Crystals of space group I4/mmm that contain nitrogen: lattice parameter a, density of states near the Fermi level and density

Each of the 10 crystals of space group I4/mmm that contain nitrogen below appears with its lattice parameter a, density of states near the Fermi level and density, computed with PBE in SIESTA.

| crystal | a (Å) | DOS within 0.2 eV of the Fermi level (states/eV per atom) | density (g/cm³) |
|---|---|---|---|
| CsN2 | 4.6336 | 0.78 | 3.393 |
| BaN2 | 4.1105 | 0.59 | 4.874 |
| SrN2 | 3.8459 | 0.54 | 4.098 |
| ZnHg2N2 | 3.4852 | 0.23 | 10.324 |
| ZnCd2N2 | 3.4205 | 0.10 | 6.983 |
| Zr2TiN3 | 3.1939 | 0.38 | 6.550 |
| Zr3Ti2N5 | 3.1802 | 0.41 | 6.436 |
| Hf3Ti2N5 | 3.1535 | 0.40 | 10.483 |
| Zr2Ti3N5 | 3.1267 | 0.43 | 6.088 |
| Ti2Nb3N5 | 3.0874 | 0.45 | 7.069 |

At 0.78 states/eV per atom, the density of states near the Fermi level of CsN2 is the highest in the table, while ZnCd2N2 has the lowest, 0.10 states/eV per atom. There is a tendency for the density to be lower where the density of states near the Fermi level is higher. One case against the tendency: Hf3Ti2N5, with a higher density of states near the Fermi level than ZnCd2N2 (0.40 states/eV per atom against 0.10 states/eV per atom), has a density of 10.483 g/cm³, which is higher than the 6.983 g/cm³ of ZnCd2N2.